### Table of electron affinity and ionisation energy for films that contain aluminium

Values of electron affinity and ionisation energy are given for 7 films that contain aluminium. All were calculated with PBE in VASP.

| crystal | crystal structure | film | electron affinity (eV) | ionisation energy (eV) |
|---|---|---|---|---|
| LiAlO2(11-20) | R-3m | 5.7 Å | 2.5 | 5.983 |
| Al2In3As4P(11-20) | R3m | 8.4 Å | 4.0 | 5.137 |
| Al4Ga6Sb5P5(11-20) | – | 9 Å, P at the surface | 4.5 | 4.951 |
| Al3SbAs2(010) | Imm2 | 18.8 Å | 4.2 | 4.832 |
| ScAlO3(001) | C2/m | 12.8 Å | 2.2 | 6.046 |
| Al6Ga4As5P5(100) | – | 8 Å, P at the surface | 4.1 | 5.389 |
| AlGa2P2N(010) | Cm | 3.7 Å | 3.6 | 5.776 |

The largest electron affinity in the table belongs to Al4Ga6Sb5P5(11-20) (4.5 eV), the smallest electron affinity to ScAlO3(001) (2.2 eV). A higher ionisation energy mostly goes with a smaller electron affinity in this set. Against the trend, Al4Ga6Sb5P5(11-20), although its ionisation energy (4.951 eV) is higher than that of Al3SbAs2(010) (4.832 eV), has an electron affinity of 4.5 eV, which is larger than the 4.2 eV of Al3SbAs2(010). Averaged over the 4 crystals that contain phosphorus, the electron affinity is 4.0 eV. Over the others it is 3.0 eV.